Computed mean nearest-neighbour distance, refractive index and density of selected crystals that contain aluminium

For this report I calculated the mean nearest-neighbour distance, refractive index and density of 17 crystals that contain aluminium, using r2SCAN in the unnamed code, and the results are gathered in the table below. The mean atomic mass in the table is not a calculated result, as it follows directly from the chemical formula.

| crystal | structure | mean nearest-neighbour distance (Å) | long-wavelength refractive index | mean atomic mass (u) | density (g/cm³) |
|---|---|---|---|---|---|
| Al2Te5 | I4/m | 2.70 | 3.207 | 98.9 | 4.941 |
| AlAgSiTe2Se2 | C2 | 2.44 | 2.689 | 82.3 | 4.872 |
| Al2CdSe4 | I-4 | 2.44 | 2.351 | 68.9 | 4.389 |
| AlAgS2 | P3m1 | 2.41 | 2.610 | 49.7 | 4.502 |
| Al4AsP3 | Amm2 | 2.38 | 2.745 | 34.5 | 2.711 |
| Al2CuAgS4 | I-42m | 2.31 | 2.377 | 44.2 | 3.726 |
| AlCuS2 | R-3m | 2.20 | 2.506 | 38.7 | 3.470 |
| Sc2AlN3 | P-3m1 | 2.16 | 2.835 | 26.5 | 4.255 |
| Ba2TaAlO6 | Fm-3m | 2.15 | 2.077 | 57.9 | 7.580 |
| AlN | WC type | 2.07 | 2.344 | 20.5 | 3.875 |
| AlGa2AsN2 | C222_1 | 2.03 | 2.780 | 44.9 | 5.221 |
| YScAl2O6 | Imm2 | 1.93 | 2.012 | 28.4 | 4.806 |
| AlN | zinc blende | 1.89 | 2.063 | 20.5 | 3.263 |
| Al2SiGeO7 | Cm | 1.70 | 1.732 | 24.2 | 3.861 |
| AlBN2 | Pmc2_1 | 1.66 | 2.122 | 16.5 | 3.397 |
| Al2GaB5N8 | Pm | 1.62 | 2.167 | 18.1 | 3.911 |
| AlBO3 | R-3c | 1.49 | 1.743 | 17.2 | 3.601 |

The data suggest that the mean nearest-neighbour distance tends to increase with the refractive index, even if not every crystal follows this. AlGa2AsN2 goes against this. Its refractive index is higher than that of Al2CdSe4 (2.780 against 2.351), yet its mean nearest-neighbour distance is smaller (2.03 Å against 2.44 Å). Another case that does not fit is Sc2AlN3 against AlAgS2. Although Sc2AlN3 has the higher refractive index, at 2.835 rather than 2.610, its mean nearest-neighbour distance of 2.16 Å is smaller than the 2.41 Å calculated for AlAgS2. Looking at the refractive index, the two ends of the range are Al2Te5 at 3.207 and Al2SiGeO7 at 1.732. The 4 crystals that contain oxygen have a mean refractive index of 1.891, whereas the others have a mean of 2.523.